# Effective electron mass and Poisson's ratio of crystals of two elements

Calculations with optB88-vdW in SIESTA give the effective electron mass and Poisson's ratio of the 9 crystals of two elements shown in the table.

```
crystal	structure	electron mass (mₑ)	Poisson's ratio
ZnTe	R3m	0.08	0.321
ZnSe	R3m	0.10	0.327
NaBr	rock salt	0.32	0.258
PbO	P4/nmm	0.33	0.338
HfSe2	CdI2 type	0.47	0.221
InF3	R-3c	0.51	0.314
MoTe2	P6_3/mmc	0.57	0.239
GaF3	R-3c	0.57	0.195
AlF3	R-3c	1.34	0.000
```

AlF3 has the lowest Poisson's ratio (0.000), and PbO the highest (0.338). Crystals with a larger effective electron mass generally have a lower Poisson's ratio. Although the effective electron mass of PbO is larger than that of ZnTe (0.33 mₑ against 0.08 mₑ), its Poisson's ratio is higher (0.338 against 0.321).